For 13 point defects in crystals that contain calcium, the change in volume per atom and substitution energy were calculated with MACE-MPA-0 using MACE 0.3.16, and the results are given in the table.

\begin{tabular}{lrrrr}
\hline
crystal & crystal structure & defect & change in volume (\%) & substitution energy (eV) \\
\hline
Ca3Hg3As2P & P3 & Ge-doped, cell of 27 atoms & -0.873 & 0.400 \\
Ca3SiO & Imma & P-doped, cell of 30 atoms & 5.816 & 5.481 \\
Ca2CuO3 & Immm & In-doped, cell of 30 atoms & 3.188 & 0.279 \\
CaB6 & Pm-3m & Sr-doped, cell of 56 atoms & 0.490 & -0.310 \\
Ca2AuN & Cmcm & C-doped, cell of 32 atoms & 1.016 & 3.395 \\
CaC2 & C2/m & Si-doped, cell of 72 atoms & 0.862 & 2.442 \\
Ca4Te3Se & Pm-3m & S-doped, cell of 32 atoms & -0.531 & 0.094 \\
Ca3TeC & Pm-3m & Br-doped, cell of 35 atoms & 0.961 & 1.017 \\
CaMg2S3O12 & P6\_3/m & Li-doped, cell of 36 atoms & 0.971 & 2.443 \\
CaMgF4 & I4\_1md & Au-doped, cell of 24 atoms & -0.004 & 9.566 \\
BaCaSb4 & Pm & Cd-doped, cell of 24 atoms & -0.432 & 0.144 \\
CaZnC2O6 & R-3 & Al-doped, cell of 40 atoms & 2.280 & -0.760 \\
Ca2ZrHfS6 & R3 & Se-doped, cell of 30 atoms & 0.859 & 0.293 \\
\hline
\end{tabular}

For the crystals considered here, substitution energy and change in volume per atom vary largely independently of each other. Values of the substitution energy range from −0.760 eV for Al-doped CaZnC2O6 to 9.566 eV for Au-doped CaMgF4.